## Crystals that contain oxygen: band gaps

The band gaps listed here for 13 crystals that contain oxygen are calculated values. We obtained them with HSEsol in VASP. The atomic positions and cell shapes were taken from a prior relaxation with HSE06. No calculation went into the mean atomic mass. It is derived from the formula of each crystal.

```
crystal	structure	band gap (eV)	mean atomic mass (u)
SiGeO4	I-4	6.76	27.5
ZrO2	P4_2/nmc	5.66	41.1
V2Zn2O7	C2/m	3.84	31.3
NbAlO4	P2_12_12	3.79	30.6
CaTiO3	I4/mcm	3.74	27.2
SrTiO3	I4/mcm	3.27	36.7
TaNO	P2_1/c	3.03	70.3
Ba2SO	Pnnm	3.01	80.7
Ba8S7O	P-3m1	2.63	83.7
BaCu2O2	I4_1/amd	2.62	59.3
HfGeO3	cubic perovskite	2.58	59.8
CoSnO3	R-3	2.54	45.1
KTlO	C2/m	1.78	86.5
```

Of the crystals listed, SiGeO4 has the largest band gap (6.76 eV) and KTlO the smallest (1.78 eV). The band gap and the mean atomic mass mostly move in opposite directions: a larger band gap usually comes with a lower mean atomic mass. Compare Ba2SO with CoSnO3. Although Ba2SO has the larger band gap (3.01 eV, against 2.54 eV), its mean atomic mass of 80.7 u is higher than the 45.1 u of CoSnO3. Ba8S7O and BaCu2O2 have nearly the same band gap (2.63 eV and 2.62 eV) but clearly different mean atomic masses: 83.7 u and 59.3 u.